### Density and mean nearest-neighbour distance of crystals of two elements, calculated values

For 7 crystals of two elements, the density and mean nearest-neighbour distance given below were calculated at the rev-vdW-DF2 level using VASP 6.6.1. The mean atomic mass is not a calculated result but follows directly from the chemical formula.

```
crystal             density (g/cm³)  mean atomic mass (u)  mean nearest-neighbour distance (Å)
LiC12 (P6/mmm)                 2.26                 11.62                               1.5018
PBr3 (P6_3)                    3.48                 67.67                               2.2684
ZrS3 (P2_1/m)                  3.76                 46.85                               2.3488
SiSn (Pmma)                    4.47                 73.40                               2.5301
MnBr2 (C2/m)                   4.54                 71.58                               2.6733
Pd3Sn (Cu3Au type)            11.30                109.49                               2.8336
PbS (P6_3/mmc)                 6.15                119.63                               2.8780
```

Crystals with a larger mean nearest-neighbour distance tend to have a higher density as well. The tendency does not hold for PbS and Pd3Sn. Although PbS has a larger mean nearest-neighbour distance (2.8780 Å, against 2.8336 Å for Pd3Sn), its density of 6.15 g/cm³ is lower than the 11.30 g/cm³ of Pd3Sn. Of all entries, the mean nearest-neighbour distance is largest for PbS, at 2.8780 Å, and smallest for LiC12, at 1.5018 Å. A close agreement in mean nearest-neighbour distance between Pd3Sn (2.8336 Å) and PbS (2.8780 Å) is not reflected in their density, which is 11.30 g/cm³ for Pd3Sn and 6.15 g/cm³ for PbS.